### Crystals that contain palladium and their calculated volume per atom, density and longitudinal speed of sound

The volume per atom, density and longitudinal speed of sound of 11 crystals that contain palladium are listed in the table below. All values were calculated at the PBEsol level with GPAW.

| crystal | volume per atom (Å³) | density (g/cm³) | longitudinal speed of sound (km/s) |
|---|---|---|---|
| Pd3Pt (Cu3Au type) | 14.68 | 14.549 | 4.57 |
| AuPd3 (Cmmm) | 15.27 | 14.038 | 4.30 |
| Pd3Sn (Cu3Au type) | 15.70 | 11.577 | 4.80 |
| CoPd3 (Cu3Au type) | 13.77 | 11.399 | 5.23 |
| LaPd3 (Cu3Au type) | 17.96 | 10.590 | 4.36 |
| FePd (P4/mmm) | 13.26 | 10.162 | 5.59 |
| YPd3 (Cu3Au type) | 16.73 | 10.128 | 4.78 |
| PdPt2Te6 (R-3) | 23.98 | 9.711 | 3.50 |
| Al3Pd5 (Cmmm) | 14.18 | 8.972 | 5.26 |
| CuPdSb2 (P-3m1) | 19.60 | 8.758 | 4.10 |
| CaPd2 (cubic Laves) | 18.42 | 7.600 | 4.72 |

- The lowest longitudinal speed of sound is obtained for PdPt2Te6, with 3.50 km/s, and the highest for FePd, with 5.59 km/s.
- A tendency for the volume per atom to be smaller in crystals whose longitudinal speed of sound is higher can be seen in the table.
- Contrary to this tendency, CaPd2 has a higher longitudinal speed of sound than AuPd3 (4.72 km/s against 4.30 km/s), while its volume per atom is larger (18.42 Å³ against 15.27 Å³).
- The trend is not followed by Pd3Sn and Pd3Pt either. With 4.80 km/s, Pd3Sn has the higher longitudinal speed of sound of the two (compared with 4.57 km/s for Pd3Pt), but its volume per atom of 15.70 Å³ is larger than that of Pd3Pt, 14.68 Å³.